Below you find the band gap and maximum atomic spin moment of 9 crystals that contain strontium. None of these values were measured. They were calculated with HSE06 in the unnamed code. The average atomic mass is given for reference. It follows from the formula of each crystal.

\begin{tabular}{lrrrr}
\hline
crystal & structure & mean atomic mass (u) & band gap (eV) & max. spin moment of an atom (μB) \\
\hline
BaSr2Fe3O9 & P-3m1 & 42 & 0.0 & 3.67 \\
SrReF6 & R-3m & 48 & 4.1 & 1.79 \\
Sr3NiO4 & Pm-3m & 48 & 2.4 & 1.78 \\
Ba2SrFe3O9 & P-3m1 & 45 & 0.0 & 3.72 \\
SrFeO3 & cubic perovskite & 38 & 0.0 & 3.64 \\
Sr2MnO3 & Immm & 46 & 0.0 & 3.31 \\
SrMnSO6 & P312 & 30 & 3.8 & 2.71 \\
SrMnF6 & Fm-3m & 32 & 5.7 & 2.65 \\
SrCoGe2O6 & C2/c & 39 & 3.5 & 2.72 \\
\hline
\end{tabular}

The table contains 3 crystals that contain iron. For these, the mean band gap comes to 0.0 eV. For all others it comes to 3.2 eV. Now compare the maximum atomic spin moment with the band gap. Crystals with a larger maximum atomic spin moment mostly have a smaller band gap. This is a tendency, not a strict rule. Not every crystal follows this trend. Compare SrMnSO6 with Sr3NiO4. SrMnSO6 has the larger maximum atomic spin moment of the two, 2.71 μB against 1.78 μB. Yet its band gap is larger, 3.8 eV against 2.4 eV.